# Results for crystals that contain thorium: transverse speed of sound, elastic constant C33, elastic constant C12 and elastic constant C44

For this part of the work we calculated the transverse speed of sound, elastic constant C33, elastic constant C12 and elastic constant C44 of 11 crystals that contain thorium, using PET-OMat-S as implemented in UPET, and the results are collected in the table below.

| crystal | structure | transverse speed of sound (km/s) | C33 (GPa) | C12 (GPa) | C44 (GPa) |
|---|---|---|---|---|---|
| ThFe2H2 | P6/mmm | 2.34 | 212.69 | 80.6 | 59.66 |
| ThRu2Si2 | I4/mmm | 3.05 | 238.66 | 146.6 | 85.85 |
| ThV2H2 | P6/mmm | 2.37 | 259.73 | 82.3 | 77.84 |
| ThPt5 | P6/mmm | 2.06 | 338.42 | 151.3 | 75.13 |
| ThAsTe | P4/nmm | 2.06 | 111.51 | 44.8 | 40.73 |
| ThFe2Si2 | I4/mmm | 3.30 | 214.21 | 129.1 | 99.57 |
| ThPt2Ge2 | P4/nmm | 1.34 | 185.68 | 114.1 | 21.46 |
| ThAl8Cu4 | I4/mmm | 3.05 | 159.66 | 57.2 | 51.55 |
| ThIn4C4 | I4/m | 2.23 | 266.82 | 108.2 | 17.87 |
| ThCoPb | P-62m | 1.76 | 146.74 | 77.7 | 51.67 |
| ThAs2 | P4/nmm | 2.06 | 114.12 | 71.3 | 24.34 |

Of all the entries, ThPt5 shows the highest elastic constant C12, namely 151.3 GPa, and ThAsTe the lowest, namely 44.8 GPa. In most cases, the crystals whose elastic constant C12 is higher are also those whose elastic constant C33 is higher. Against this trend, ThRu2Si2 combines a higher elastic constant C12 than ThIn4C4 (146.6 GPa versus 108.2 GPa) with an elastic constant C33 that is lower (238.66 GPa versus 266.82 GPa).